### Estimated Vickers hardness and Debye temperature for a set of crystals of space group P-43m

Listed here are the estimated Vickers hardness and Debye temperature of 11 crystals of space group P-43m. All values were obtained from PET-OMAD-S calculations run in UPET.

```
crystal   estimated Vickers hardness (GPa)  elastic Debye temperature (K)
Si4Ge3Sn                               6.3                          371.0
Al4As3N                                6.6                          423.7
SiSn7                                  2.7                          187.6
B4Sb3As                               11.2                          453.6
Si3SnC4                               21.9                          824.1
AlIn3As4                               4.0                          251.8
Si4Ge3C                                7.5                          447.6
SiGe7                                  6.2                          335.8
InB3N4                                23.6                          901.0
SiGe3C4                               22.7                          772.7
In4PN3                                 5.8                          319.1
```

Of all entries, InB3N4 has the highest Debye temperature, at 901.0 K, while SiSn7 has the lowest Debye temperature, at 187.6 K. Where a crystal has a higher estimated Vickers hardness than another, its Debye temperature is in most cases higher as well.

A counterexample is given by SiGe3C4 and Si3SnC4. Although SiGe3C4 has the higher estimated Vickers hardness (22.7 GPa against 21.9 GPa), a lower Debye temperature is obtained for it (772.7 K against 824.1 K). The 3 crystals that contain carbon have a mean Debye temperature of 681.5 K. For the remaining crystals it is 405.4 K.